Table of minimum direct gap and formation energy for crystals of space group C2/m

The minimum direct gap and formation energy given here for 16 crystals of space group C2/m are calculated values (PBEsol, Quantum ESPRESSO 7.5). Values of the mean atomic mass were obtained from the formula, not from the calculations.

```
crystal     mean atomic mass (u)  minimum direct gap (eV)  formation energy (eV/atom)
CaMgC2N4                      18                      4.2                       -0.80
Al4SiO8                       20                      4.6                       -3.01
Sc2Si2O7                      23                      4.6                       -3.27
Mg4SiSnO8                     27                      3.1                       -2.54
Mg3Zn2S5                      36                      1.3                       -1.11
YAlInN3                       45                      1.8                       -0.83
AlGaAg2O4                     47                      1.1                       -1.53
Y5ScTa2O14                    49                      3.5                       -3.43
Cd4SiSnO8                     52                      0.3                       -1.51
TaGaO4                        52                      4.4                       -2.52
LaCO                          56                      2.9                       -1.91
LaTaGe2O6                     56                      2.4                       -2.26
Mg3ZnSe4                      57                      1.1                       -1.03
ScAlBi2O6                     59                      1.7                       -2.16
LaTaSn2O6                     65                      1.9                       -2.34
Pb6Te3Se2S                   151                      0.4                       -0.45
```

A higher formation energy is mostly accompanied by a smaller minimum direct gap in this table. An exception is CaMgC2N4: its formation energy is higher than that of ScAlBi2O6 (-0.80 eV/atom against -2.16 eV/atom), yet its minimum direct gap is larger (4.2 eV against 1.7 eV).

Among the listed crystals, the formation energy is highest for Pb6Te3Se2S (-0.45 eV/atom) and lowest for Y5ScTa2O14 (-3.43 eV/atom). Grouping the table by whether the crystals contain oxygen gives a mean formation energy of -2.41 eV/atom for those 11 crystals and -0.84 eV/atom for the others.